# Crystals of space group I4/mmm: density of states near the Fermi level, volume per atom and minimum optical phonon frequency

Listed below are 11 crystals of space group I4/mmm. For each, the density of states near the Fermi level, volume per atom and minimum optical phonon frequency were obtained by calculation with PBEsol in the unnamed plane-wave code.

| crystal | DOS within 0.2 eV of the Fermi level (states/eV per atom) | volume per atom (Å³) | min. optical phonon at Γ (cm⁻¹) |
|---|---|---|---|
| Li2BC2 | 0.26 | 9.483 | 228.7 |
| V7Ni | 0.96 | 12.556 | 162.1 |
| VSi3 | 0.76 | 12.716 | 99.7 |
| Al3Mo2 | 0.55 | 15.120 | 139.3 |
| NbGe2 | 0.31 | 15.970 | 163.4 |
| AlAg8 | 0.28 | 16.469 | 83.2 |
| YAg2P2 | 0.38 | 17.860 | 54.7 |
| Al3In | 0.45 | 18.627 | 126.1 |
| KNi2Se2 | 1.08 | 19.196 | 50.8 |
| BaPd2As2 | 0.44 | 20.590 | -25.6 |
| MgZr3 | 0.78 | 21.624 | 109.7 |

Crystals with a larger volume per atom tend to have a lower minimum optical phonon frequency. Of MgZr3 and YAg2P2, it is MgZr3 that has the larger volume per atom (21.624 Å³, against 17.860 Å³ for YAg2P2). Its minimum optical phonon frequency, however, is higher: 109.7 cm⁻¹ against 54.7 cm⁻¹. Of all crystals listed, MgZr3 has the largest volume per atom (21.624 Å³) and Li2BC2 the smallest (9.483 Å³). A negative entry in the table is to be read as an imaginary frequency. It follows that the corresponding structure does not represent a stable form.